# Results for crystals of space group F-43m that contain oxygen: elastic constant C44 and volume per atom

I have now computed elastic constant C44 and volume per atom for 9 crystals of space group F-43m that contain oxygen with SevenNet-l3i5, running SevenNet, and the results are collected in the following table.

| crystal | C44 (GPa) | volume per atom (Å³) |
|---|---|---|
| MgZnIn4O8 | 66.56 | 13.28 |
| MgIn4CdO8 | 61.53 | 13.93 |
| ZnGa4CdO8 | 82.92 | 11.41 |
| CsLiMoO4 | 17.04 | 22.51 |
| BaSrTaInO6 | 21.02 | 14.46 |
| HfGeO4 | 23.62 | 25.62 |
| ZnAl4CdO8 | 107.06 | 10.33 |
| SnSiO4 | 32.56 | 22.76 |
| ZnIn4CdO8 | 60.37 | 13.91 |

I see a general tendency for a higher elastic constant C44 to go with a smaller volume per atom. I note an exception in HfGeO4 compared with CsLiMoO4: its elastic constant C44 is higher (23.62 GPa versus 17.04 GPa), while its volume per atom is larger (25.62 Å³ versus 22.51 Å³). Replacing one element by the members below it in its group raises the volume per atom at every step: ZnAl4CdO8 10.33 Å³, ZnGa4CdO8 11.41 Å³, ZnIn4CdO8 13.91 Å³.